Calculated volume per atom and density for crystals of two elements

For 8 crystals of two elements, the volume per atom and density were calculated with OLYP+D3(BJ) using GPAW. The values are given below. Unlike the other columns, the mean atomic mass is taken from the formula rather than from the calculations.

<table>
<tr><th>crystal</th><th>structure</th><th>mean atomic mass (u)</th><th>volume per atom (Å³)</th><th>density (g/cm³)</th></tr>
<tr><td>MgB2</td><td>P6/mmm</td><td>15.31</td><td>8.7</td><td>2.9</td></tr>
<tr><td>SiC</td><td>P6_3mc</td><td>20.05</td><td>9.8</td><td>3.4</td></tr>
<tr><td>TiO2</td><td>P4_2/mnm</td><td>26.62</td><td>10.2</td><td>4.3</td></tr>
<tr><td>SnS2</td><td>CdI2 type</td><td>60.94</td><td>20.4</td><td>5.0</td></tr>
<tr><td>GaAs</td><td>wurtzite</td><td>72.32</td><td>21.9</td><td>5.5</td></tr>
<tr><td>InAs</td><td>wurtzite</td><td>94.87</td><td>27.0</td><td>5.8</td></tr>
<tr><td>CdSe</td><td>wurtzite</td><td>95.69</td><td>27.1</td><td>5.9</td></tr>
<tr><td>CuO</td><td>P4/nmm</td><td>39.77</td><td>10.7</td><td>6.2</td></tr>
</table>

Of all entries, CdSe has the largest volume per atom, at 27.1 Å³, while MgB2 has the smallest volume per atom, at 8.7 Å³. Ranking by volume per atom and ranking by mean atomic mass give the same sequence for every crystal in the table.